Below are the maximum atomic spin moment and gap between filled and empty levels of 7 point defects in crystals that contain copper. None of these numbers comes from experiment. They were all calculated in SIESTA at the WC level. Before these calculations, each structure was relaxed with r2SCAN.

```
crystal    crystal structure                            defect  max. spin moment of an atom (μB)  gap between filled and empty levels (eV)
AlCuO2              P6_3/mmc         P-doped, cell of 32 atoms                              0.42                                      0.00
CoCu2SnS4              I-42m        Cr-doped, cell of 32 atoms                              3.49                                      0.00
LaCuO2                  R-3m                          12.5% Cd                              0.35                                      0.12
ZnCu2SiS4             Pmn2_1        Sb-doped, cell of 32 atoms                              0.17                                      0.02
MgCu2SiS4             Pmn2_1        Sb-doped, cell of 32 atoms                              0.18                                      0.05
Cu2SiS3               Cmc2_1        Cl-doped, cell of 36 atoms                              0.29                                      0.14
CrCuS2                   R3m  S interstitial, cell of 29 atoms                              2.87                                      0.40
```

- In this table, knowing the maximum atomic spin moment of a crystal tells you little about its gap between filled and empty levels. The two are not clearly linked.
- Compare two groups. Group one: the 3 crystals that contain silicon, with a mean maximum atomic spin moment of 0.21 μB. Group two: the rest, with 1.78 μB.
- In this set, Cr-doped CoCu2SnS4 has the largest maximum atomic spin moment: 3.49 μB. Sb-doped ZnCu2SiS4 lies at the other end, with 0.17 μB.